## Calculated density and minimum direct gap of crystals that contain oxygen

The table lists the density and minimum direct gap of 13 crystals that contain oxygen, calculated with LAK in VASP 6.6.1.

| crystal | structure | density (g/cm³) | minimum direct gap (eV) |
|---|---|---|---|
| GeO2 | P6_422 | 3.5 | 4.032 |
| LiAlO2 | I4_1/amd | 3.5 | 7.698 |
| Mg3ZnSi2Ge2O12 | P1 | 4.1 | 4.018 |
| YScAl2O6 | P-3m1 | 4.2 | 5.150 |
| LiTaO3 | Fd-3m | 5.6 | 3.489 |
| ZrO2 | P4_2/nmc | 5.8 | 4.765 |
| CdMoSnO6 | P312 | 6.0 | 2.538 |
| Ti2SnPbO6 | P4mm | 6.1 | 2.362 |
| TiPbSO2 | P4/mmm | 6.7 | 0.737 |
| Hf2TiSiO8 | I-4m2 | 6.7 | 4.184 |
| SnO2 | P4_2/mnm | 6.8 | 1.928 |
| In2O3 | P-3m1 | 7.2 | 1.321 |
| Pb2O3 | P2_1/c | 9.5 | 1.454 |

Crystals with a larger minimum direct gap mostly had a lower density. A counterexample was ZrO2 compared with Mg3ZnSi2Ge2O12. Its minimum direct gap of 4.765 eV exceeded the 4.018 eV of Mg3ZnSi2Ge2O12, but its density of 5.8 g/cm³ was higher than the 4.1 g/cm³ of Mg3ZnSi2Ge2O12. Across the table, the 3 crystals that contain lead had a mean density of 7.4 g/cm³, and the others one of 5.3 g/cm³.